# Crystals of space group Pm: density and mean nearest-neighbour distance

For 10 crystals of space group Pm, this entry gives density and mean nearest-neighbour distance as obtained from PET-OMAD-S+D3(BJ) calculations in UPET. The column of mean atomic masses is taken from the formulas and not from the calculations.

| crystal | mean atomic mass (u) | density (g/cm³) | mean nearest-neighbour distance (Å) |
|---|---|---|---|
| ScAl2InN4 | 33.7 | 4.535 | 1.93 |
| Mg3Zn5O8 | 33.0 | 4.715 | 1.96 |
| ScAl3Ga4N8 | 32.3 | 4.803 | 1.91 |
| Al3Ga2In5As10 | 77.2 | 5.199 | 2.48 |
| ZnCd3Se2S2 | 78.1 | 5.381 | 2.44 |
| AlGaIn2N4 | 47.8 | 6.198 | 1.96 |
| Ta3NbO10 | 56.8 | 6.912 | 1.92 |
| WMo3Se4S4 | 76.3 | 7.200 | 2.42 |
| Mo4Te2Se5S | 88.8 | 7.622 | 2.51 |
| W4Se3S5 | 94.4 | 9.024 | 2.42 |

The density ranges from 4.535 g/cm³ for ScAl2InN4 to 9.024 g/cm³ for W4Se3S5. In most cases, a crystal whose mean atomic mass is higher also has a higher density. Against the trend, ScAl2InN4 combines a higher mean atomic mass than ScAl3Ga4N8 (33.7 u versus 32.3 u) with a lower density (4.535 g/cm³ versus 4.803 g/cm³). That ScAl2InN4 is less dense than ScAl3Ga4N8 while having heavier atoms follows from the volumes. Each atom of ScAl2InN4 takes up 12.35 Å³, each atom of ScAl3Ga4N8 11.17 Å³, and density is the mean atomic mass divided by this volume. Similar mean atomic mass does not imply similar density: Al3Ga2In5As10 (77.2 u, 5.199 g/cm³) and WMo3Se4S4 (76.3 u, 7.200 g/cm³) show this. Among the 4 crystals that contain sulfur, the density averages 7.307 g/cm³. The remaining crystals average 5.394 g/cm³.